Take 13 crystals that contain gold. Their mean nearest-neighbour distances were worked out with r2SCAN+SOC in the unnamed plane-wave code, and that is what the table shows. We didn't calculate the mean atomic mass. You can read it off the chemical formula.

| crystal | mean atomic mass (u) | mean nearest-neighbour distance (Å) |
|---|---|---|
| Tl3Au (Pm-3n) | 203 | 3.0652 |
| Au3Pt (I4/mmm) | 196 | 2.8482 |
| AuPt (P4/mmm) | 196 | 2.8267 |
| Ta3Au (Pm-3n) | 185 | 2.6786 |
| Au5Sn (R32) | 184 | 2.9163 |
| InAu2Bi (P-6m2) | 179 | 2.8258 |
| In5Au6Bi (R32) | 164 | 2.7904 |
| Ag3Au2 (R-3m) | 144 | 2.8859 |
| In2AuBiSe2 (I-4m2) | 132 | 2.6833 |
| Nb3Au (Pm-3n) | 119 | 2.6831 |
| RbLi2Au3 (P-3m1) | 115 | 2.7742 |
| Cu3Au (Cu3Au type) | 97 | 2.6368 |
| V3Au (Pm-3n) | 87 | 2.4887 |

Of all the crystals here, the mean nearest-neighbour distance is largest for Tl3Au (3.0652 Å) and smallest for V3Au (2.4887 Å). The mean nearest-neighbour distance and the mean atomic mass go the same way on the whole, in that the larger the one, the higher the other, as a rule rather than without fail. The tendency does not hold for every pair. Ag3Au2 has the larger mean nearest-neighbour distance (2.8859 Å against 2.6786 Å for Ta3Au), yet its mean atomic mass of 144 u is lower than that of Ta3Au, at 185 u. We see the same kind of exception again with Au5Sn and AuPt. Here Au5Sn has the larger mean nearest-neighbour distance, 2.9163 Å against 2.8267 Å for AuPt, so you might expect its mean atomic mass to follow, but the mean atomic mass of Au5Sn is lower, at 184 u compared with 196 u. Take V3Au 2.4887 Å, Nb3Au 2.6831 Å, Ta3Au 2.6786 Å: only one element changes, down its group, but the mean nearest-neighbour distance neither climbs nor drops all the way through.